The change in volume per atom and distance to the site's neighbours shown for the following 7 point defects in crystals that contain carbon were obtained by calculation, with MACE-MPA-0 as the method and MACE 0.3.16 as the code.

```json
[
  {"crystal": "La6In2CO", "crystal structure": "P4/mmm", "defect": "16.7% Ba", "change in volume (%)": 4.49, "mean distance to neighbours (Å)": 2.6855},
  {"crystal": "HfNb3C4", "crystal structure": "R-3m", "defect": "Y-doped, cell of 32 atoms", "change in volume (%)": 1.43, "mean distance to neighbours (Å)": 2.3800},
  {"crystal": "GeSn3C2", "crystal structure": "P3m1", "defect": "12.5% N", "change in volume (%)": 0.18, "mean distance to neighbours (Å)": 2.2662},
  {"crystal": "HfTa4C5", "crystal structure": "R-3m", "defect": "20% N", "change in volume (%)": -0.59, "mean distance to neighbours (Å)": 2.2519},
  {"crystal": "Ti2CN", "crystal structure": "R-3m", "defect": "B-doped, cell of 28 atoms", "change in volume (%)": 0.78, "mean distance to neighbours (Å)": 2.1896},
  {"crystal": "Si4SnC", "crystal structure": "P3m1", "defect": "B-doped, −1.6% biaxial strain in the (0001) plane, cell of 24 atoms", "change in volume (%)": 0.18, "mean distance to neighbours (Å)": 2.1364},
  {"crystal": "Na2PdC2", "crystal structure": "P-3m1", "defect": "Ag-doped, cell of 30 atoms", "change in volume (%)": 0.17, "mean distance to neighbours (Å)": 2.0524}
]
```

Crystals with a larger change in volume per atom tend to have a larger distance to the site's neighbours as well. Compare B-doped Si4SnC with HfTa4C5 with 20% N: the change in volume per atom is 0.18 % for B-doped Si4SnC and −0.59 % for HfTa4C5 with 20% N, so B-doped Si4SnC has the larger change in volume per atom. Its distance to the site's neighbours, however, is smaller, 2.1364 Å against 2.2519 Å. Of all entries, Ag-doped Na2PdC2 shows the smallest distance to the site's neighbours, 2.0524 Å, while La6In2CO with 16.7% Ba shows the largest, 2.6855 Å.